Sheets that contain gallium: mean nearest-neighbour distance and minimum direct gap

The following values of mean nearest-neighbour distance and minimum direct gap were calculated for 15 sheets that contain gallium with r2SCAN+D3(BJ), using VASP 6.6.1.

```
crystal                              form  mean nearest-neighbour distance (Å)  minimum direct gap (eV)
Ga2TeS                           2 layers                               2.4620                    0.816
GaIn3Se2S2                   single layer                               2.4926                    2.137
GaIn5Se4S2                       2 layers                               2.5504                    1.579
GaInS3                           2 layers                               2.3282                    2.587
GaSb3Te2Se4                  single layer                               2.7305                    0.667
Ga4Se3S                          2 layers                               2.4064                    2.142
Ga5InTe6                         2 layers                               2.5751                    1.630
Ga2Se5                       single layer                               2.4195                    1.885
GaIn5Se6                     single layer                               2.5937                    2.072
Ga2InSe3                         2 layers                               2.4987                    1.708
Ga4SeS3                      single layer                               2.3475                    2.895
Ga6TeSe5                         2 layers                               2.4584                    1.868
GaInO2                       single layer                               2.0231                    2.000
GaS          turned 180°, S over a hollow                               2.3266                    2.777
GaInTe2                      single layer                               2.6837                    1.775
```

Of the crystals listed, GaSb3Te2Se4 has the largest mean nearest-neighbour distance (2.7305 Å) and GaInO2 the smallest mean nearest-neighbour distance (2.0231 Å). Where the mean nearest-neighbour distance is larger, the minimum direct gap is usually smaller. GaIn5Se6 and Ga2TeS run against this tendency: GaIn5Se6 has the larger mean nearest-neighbour distance (2.5937 Å against 2.4620 Å), yet its minimum direct gap is larger (2.072 eV against 0.816 eV). GaIn3Se2S2 and Ga2Se5 form a further exception: GaIn3Se2S2 has the larger mean nearest-neighbour distance (2.4926 Å against 2.4195 Å), yet its minimum direct gap is larger than that of Ga2Se5 (2.137 eV against 1.885 eV). Ga2TeS and Ga6TeSe5 have nearly the same mean nearest-neighbour distance (2.4620 Å and 2.4584 Å), but their minimum direct gap differs clearly: 0.816 eV against 1.868 eV.